Data set: ionisation energy and band gap of films with (11-20) faces

This data set lists the ionisation energy and band gap of 7 films with (11-20) faces. All values were calculated with HSEsol in the unnamed plane-wave code. All structures were relaxed with PBE in an earlier step, and were not relaxed again for these calculations.

| crystal | crystal structure | film | ionisation energy (eV) | band gap (eV) |
|---|---|---|---|---|
| MgZn2O3(11-20) | P3m1 | 8.2 Å | 6.73 | 3.20 |
| AlInO3(11-20) | R3m | 11.5 Å | 7.46 | 2.96 |
| CsKPtBr3Cl3(11-20) | R3m | 15.0 Å | 7.53 | 2.76 |
| CdHgTeSe(11-20) | P3m1 | 6.8 Å | 5.95 | 2.02 |
| Si3Sn(11-20) | R3m | 8.1 Å, H-capped | 5.05 | 1.71 |
| AlIn4Sb3As2(11-20) | R3m | 9.0 Å | 5.14 | 1.26 |
| Ga3SbAs2(11-20) | P3m1 | 10.4 Å | 5.18 | 1.24 |

In most cases, the entries with a higher ionisation energy are also those with a larger band gap. CsKPtBr3Cl3(11-20) and MgZn2O3(11-20) go against this tendency. The ionisation energy of CsKPtBr3Cl3(11-20) is higher (7.53 eV compared with 6.73 eV), but its band gap, at 2.76 eV, is smaller than the 3.20 eV of MgZn2O3(11-20). A further case is Ga3SbAs2(11-20), whose ionisation energy (5.18 eV) is higher than that of Si3Sn(11-20) (5.05 eV) but whose band gap (1.24 eV) is smaller than that of Si3Sn(11-20) (1.71 eV). The largest band gap in the table belongs to MgZn2O3(11-20) (3.20 eV), and the smallest to Ga3SbAs2(11-20) (1.24 eV).